Below you'll find mean nearest-neighbour distance and product of resistivity and mean free path for 16 crystals that contain zirconium. These are calculated values. I used the unnamed code with PBEsol.

```json
[
  {"crystal": "ZrAs (R3m)", "mean nearest-neighbour distance (Å)": 2.68, "resistivity × mean free path (×10⁻¹⁶ Ω m²)": 50.043},
  {"crystal": "Zr2S (P6_3/mmc)", "mean nearest-neighbour distance (Å)": 2.61, "resistivity × mean free path (×10⁻¹⁶ Ω m²)": 25.650},
  {"crystal": "Zr2MoC2N (P3m1)", "mean nearest-neighbour distance (Å)": 2.24, "resistivity × mean free path (×10⁻¹⁶ Ω m²)": 16.550},
  {"crystal": "ZrF2 (I4/mmm)", "mean nearest-neighbour distance (Å)": 2.30, "resistivity × mean free path (×10⁻¹⁶ Ω m²)": 12.536},
  {"crystal": "Zr3Sn (I4/mmm)", "mean nearest-neighbour distance (Å)": 3.04, "resistivity × mean free path (×10⁻¹⁶ Ω m²)": 12.306},
  {"crystal": "Zr3Ag (I4/mmm)", "mean nearest-neighbour distance (Å)": 3.01, "resistivity × mean free path (×10⁻¹⁶ Ω m²)": 11.791},
  {"crystal": "Zr2BC (P-3m1)", "mean nearest-neighbour distance (Å)": 2.37, "resistivity × mean free path (×10⁻¹⁶ Ω m²)": 11.686},
  {"crystal": "ZrCl2 (fluorite)", "mean nearest-neighbour distance (Å)": 2.69, "resistivity × mean free path (×10⁻¹⁶ Ω m²)": 11.600},
  {"crystal": "ScZrN2 (P4/mmm)", "mean nearest-neighbour distance (Å)": 2.25, "resistivity × mean free path (×10⁻¹⁶ Ω m²)": 10.572},
  {"crystal": "ZrAlNi2 (Heusler)", "mean nearest-neighbour distance (Å)": 2.62, "resistivity × mean free path (×10⁻¹⁶ Ω m²)": 9.497},
  {"crystal": "ZrTiMoN3 (Imm2)", "mean nearest-neighbour distance (Å)": 2.13, "resistivity × mean free path (×10⁻¹⁶ Ω m²)": 9.288},
  {"crystal": "Zr3Si (Cu3Au type)", "mean nearest-neighbour distance (Å)": 3.01, "resistivity × mean free path (×10⁻¹⁶ Ω m²)": 8.937},
  {"crystal": "ZrV2CN2 (Imm2)", "mean nearest-neighbour distance (Å)": 2.05, "resistivity × mean free path (×10⁻¹⁶ Ω m²)": 8.801},
  {"crystal": "ZrS (P4/nmm)", "mean nearest-neighbour distance (Å)": 2.59, "resistivity × mean free path (×10⁻¹⁶ Ω m²)": 8.444},
  {"crystal": "ZrAlGa2 (Heusler)", "mean nearest-neighbour distance (Å)": 2.84, "resistivity × mean free path (×10⁻¹⁶ Ω m²)": 7.737},
  {"crystal": "ZrRuSi (half-Heusler)", "mean nearest-neighbour distance (Å)": 2.60, "resistivity × mean free path (×10⁻¹⁶ Ω m²)": 7.550}
]
```

ZrRuSi has the smallest product of resistivity and mean free path here, 7.550 ×10⁻¹⁶ Ω m². At the other end is ZrAs, with 50.043 ×10⁻¹⁶ Ω m². There is no clear trend between product of resistivity and mean free path and mean nearest-neighbour distance in these crystals. A similar product of resistivity and mean free path doesn't mean a similar mean nearest-neighbour distance. Zr3Si has 8.937 ×10⁻¹⁶ Ω m² and ZrV2CN2 has 8.801 ×10⁻¹⁶ Ω m², yet their mean nearest-neighbour distances are 3.01 Å and 2.05 Å.

Not all of these crystals may be possible to make. The calculations do not show that, and some exist only on paper.